# Table of elastic constant C11, elastic constant C12, Poisson's ratio and formation energy for crystals of space group R-3m

Below are 8 crystals of space group R-3m with their elastic constant C11, elastic constant C12, Poisson's ratio and formation energy. The values come from calculations with SevenNet-l3i5, run in SevenNet 0.13.0.

| crystal | C11 (GPa) | C12 (GPa) | Poisson's ratio | formation energy (eV/atom) |
|---|---|---|---|---|
| InAgO2 | 152.12 | 71 | 0.382 | −1.0591 |
| Hf2Ti6C5 | 287.86 | 106 | 0.282 | −0.7840 |
| CuRu3 | 407.15 | 235 | 0.378 | 0.1686 |
| FeCoSi4 | 203.64 | 163 | 0.450 | −0.4649 |
| Rh3Si2Se2 | 161.24 | 66 | 0.308 | −0.3028 |
| Mn2HgIr4Ge | 306.84 | 187 | 0.397 | 0.0132 |
| RbBiO2 | 124.48 | 45 | 0.291 | −1.2527 |
| AlIn4N5 | 292.39 | 136 | 0.300 | 0.0632 |

The elastic constant C11 and the formation energy tend to rise together. A higher elastic constant C11 mostly goes with a higher formation energy. The tendency does not hold for Hf2Ti6C5 and Rh3Si2Se2. The elastic constant C11 of Hf2Ti6C5 is higher (287.86 GPa, against 161.24 GPa for Rh3Si2Se2). Its formation energy is lower (−0.7840 eV/atom, against −0.3028 eV/atom). The formation energy ranges from −1.2527 eV/atom for RbBiO2 to 0.1686 eV/atom for CuRu3.